Crystals that contain molybdenum: calculated shear modulus and density

For 9 crystals that contain molybdenum, the shear modulus and density were calculated with PET-OMat-S, using UPET, and are summarised in the table.

| crystal | structure | shear modulus (GPa) | density (g/cm³) |
|---|---|---|---|
| MoSiGe | Pmn2_1 | 108.29 | 7.18 |
| Ti2CuMo | Heusler | 54.62 | 7.02 |
| VMoB4 | P-6m2 | 218.29 | 5.98 |
| ZrPt4MoSi6 | Pm | 72.28 | 10.02 |
| SrMoGeO6 | P312 | 41.60 | 4.70 |
| NbCoMo | Ima2 | 75.24 | 9.25 |
| Zr3Hf2MoN6 | Cm | 138.35 | 9.68 |
| Tl2MoO6 | P-31m | 54.37 | 8.37 |
| Ta2W3Mo | Cmm2 | 93.33 | 16.70 |

No consistent tendency linking the density to the shear modulus is observed in the table. The density is highest for Ta2W3Mo, with 16.70 g/cm³, and lowest for SrMoGeO6, with 4.70 g/cm³.